Sheets that contain phosphorus: calculated minimum direct gap, electron affinity and energy above the bulk

The values in the table below are the minimum direct gap, electron affinity and energy above the bulk of 7 sheets that contain phosphorus, calculated with r2SCAN+rVV10 using VASP.

| crystal | form | minimum direct gap (eV) | electron affinity (eV) | energy above the bulk (J/m²) |
|---|---|---|---|---|
| CoPS3 | 2 layers | 0.463 | 4.8 | 0.068 |
| MgSnP2S6 | single layer | 2.643 | 3.7 | 0.233 |
| SnPS3 | 2 layers | 2.051 | 4.1 | 0.246 |
| PbPTe3 | 2 layers | 1.361 | 4.1 | 0.254 |
| AgBiP2Se6 | 2 layers | 1.883 | 4.0 | 0.277 |
| BP | 2 layers | 0.649 | 4.7 | 0.337 |
| SnPHO3 | single layer | 4.531 | 1.9 | 0.354 |

The minimum direct gap tends to move opposite to the electron affinity, in the sense that crystals whose electron affinity is larger mostly have a smaller minimum direct gap. SnPS3 and AgBiP2Se6 go against the trend. With an electron affinity of 4.1 eV, SnPS3 lies above AgBiP2Se6 at 4.0 eV, while its minimum direct gap is larger, at 2.051 eV against 1.883 eV. The electron affinity ranges from 1.9 eV for SnPHO3 up to 4.8 eV for CoPS3.